For 6 point defects in crystals that contain zinc, the table gives substitution energy, change in volume per atom and distance to the site's neighbours. The values come from PET-OMat-S calculations run in UPET.

```
crystal,crystal structure,defect,substitution energy (eV),change in volume (%),mean distance to neighbours (Å)
MgZnGeSnO6,R3,"Al-doped, cell of 40 atoms",-2.5,-1.9,1.87
ZnCu2GeS4,I-4,"Si-doped, cell of 32 atoms",-0.8,-0.9,2.17
Mg2Zn5O7,R3m,"Al-doped, cell of 42 atoms",-2.7,-0.2,1.82
Zn3HgTe2S2,P3m1,"Sb-doped, cell of 48 atoms",1.2,-0.1,2.62
Zn5TeS4,R3m,"Se-doped, cell of 30 atoms",0.2,1.1,2.48
MnZnS2,P3m1,"Sn-doped, cell of 36 atoms",1.1,2.0,2.71
```

At the top of the range in substitution energy stands Sb-doped Zn3HgTe2S2 with 1.2 eV. At the bottom stands Al-doped Mg2Zn5O7 with -2.7 eV. As a rule, the entries with a higher substitution energy are also those with a larger distance to the site's neighbours. Sb-doped Zn3HgTe2S2 and Sn-doped MnZnS2 go against this: Sb-doped Zn3HgTe2S2 has the higher substitution energy of the two (1.2 eV against 1.1 eV), yet its distance to the site's neighbours is smaller, 2.62 Å against 2.71 Å.